# Crystals with the wurtzite structure: band gap, lattice parameter c and mean nearest-neighbour distance

For 11 crystals with the wurtzite structure I have put together the band gap, lattice parameter c and mean nearest-neighbour distance below. None of these numbers are measured. They come from RPBE calculations run in Quantum ESPRESSO 7.5. The mean atomic mass is not a result of the calculations. It follows directly from the formula.

| crystal | band gap (eV) | mean atomic mass (u) | c (Å) | mean nearest-neighbour distance (Å) |
|---|---|---|---|---|
| WP | 0.00 | 107 | 8.18 | 2.41 |
| WN | 0.00 | 99 | 6.47 | 2.01 |
| WC | 0.00 | 98 | 6.01 | 1.99 |
| CdSe | 0.59 | 96 | 7.26 | 2.72 |
| ZnSe | 1.22 | 72 | 6.72 | 2.51 |
| MnSe | 0.38 | 67 | 6.90 | 2.60 |
| InN | 0.00 | 64 | 5.82 | 2.20 |
| GaN | 1.70 | 42 | 5.28 | 1.98 |
| ZnO | 0.95 | 41 | 5.36 | 2.03 |
| AlN | 4.00 | 20 | 5.04 | 1.91 |
| BN | 5.35 | 12 | 4.23 | 1.57 |

The mean nearest-neighbour distance ranges from 1.57 Å for BN up to 2.72 Å for CdSe. On the whole, the lattice parameter c goes up with the mean nearest-neighbour distance: where the mean nearest-neighbour distance is larger, the lattice parameter c is mostly larger too.

An example that does not fit is MnSe, whose mean nearest-neighbour distance of 2.60 Å is larger than the 2.41 Å of WP, while its lattice parameter c, at 6.90 Å, is smaller than the 8.18 Å of WP. Take BN 1.57 Å, AlN 1.91 Å, GaN 1.98 Å, InN 2.20 Å. Only one element is replaced each time, by the next one down the same group, and the mean nearest-neighbour distance goes up at each step.